# Properties of crystals of two elements: densities

For 18 crystals of two elements, the densities were calculated with BLYP+D4, using the unnamed code, and are collected in the table. No calculation is involved in the mean atomic mass, which is fixed by the formula.

| crystal | density (g/cm³) | mean atomic mass (u) |
|---|---|---|
| PbSe (rock salt) | 7.5 | 143.1 |
| LaSb (rock salt) | 6.2 | 130.3 |
| InPd (CsCl type) | 10.2 | 110.6 |
| SbAs (R3m) | 6.2 | 98.3 |
| WC (rock salt) | 15.5 | 97.9 |
| TaN (WC type) | 14.7 | 97.5 |
| TaC (rock salt) | 14.2 | 96.5 |
| HfN (rock salt) | 13.6 | 96.2 |
| ZnSe (zinc blende) | 5.2 | 72.2 |
| HfO2 (P2_1/c) | 9.8 | 70.2 |
| MoS2 (R3m) | 5.0 | 53.4 |
| AlNi (CsCl type) | 6.1 | 42.8 |
| CoO (rock salt) | 6.5 | 37.5 |
| NiO (rock salt) | 6.6 | 37.3 |
| NaCl (rock salt) | 2.2 | 29.2 |
| MgS (rock salt) | 2.7 | 28.2 |
| LiCl (rock salt) | 2.1 | 21.2 |
| SiC (P6_3mc) | 3.2 | 20.0 |

Where the density is higher, the mean atomic mass is usually higher too. Not all crystals follow this pattern. For HfN, the density is 13.6 g/cm³ and thus higher than the 6.2 g/cm³ of LaSb, while the mean atomic mass of HfN (96.2 u) is lower than that of LaSb (130.3 u). A volume per atom of 34.8 Å³ is found for LaSb, against 11.7 Å³ for HfN. Because density is mean atomic mass over volume per atom, this larger volume makes LaSb the less dense of the two, even with its heavier atoms.